Using VASP 6.6.1 with PBEsol, we obtained the formation energy and maximum atomic spin moment of 13 crystals that contain selenium, listed below.

| crystal | structure | formation energy (eV/atom) | max. spin moment of an atom (μB) |
|---|---|---|---|
| Mn4Hg2SeS5 | P3m1 | −0.29 | 4.33 |
| MnZn3Te3Se | Amm2 | −0.34 | 4.22 |
| ThMnSe3 | Cmcm | −1.18 | 4.11 |
| MnZnSe2 | C2/m | −0.35 | 4.11 |
| Sr2FeSeO6 | Fm-3m | −1.89 | 3.51 |
| Ba3Fe2SeO5 | P4/mmm | −2.00 | 3.23 |
| FeAg2GeSe4 | Pmn2_1 | −0.12 | 3.10 |
| CdFeSe2 | Cm | −0.20 | 3.06 |
| KFeSe2 | C2/c | −0.70 | 2.69 |
| BaFe2Se3 | Pnma | −0.78 | 2.45 |
| NaLiV2Se4 | P2/m | −0.86 | 1.93 |
| FeSeO4 | Cmcm | −0.93 | 1.69 |
| Fe2SeO6 | P4_2/mnm | −1.06 | 1.31 |

- The maximum atomic spin moment is largest for Mn4Hg2SeS5 (4.33 μB) and smallest for Fe2SeO6 (1.31 μB).
- No clear trend links the formation energy to the maximum atomic spin moment within this table.
- For the 4 crystals that contain manganese, the maximum atomic spin moment averages 4.19 μB. The other crystals average 2.55 μB.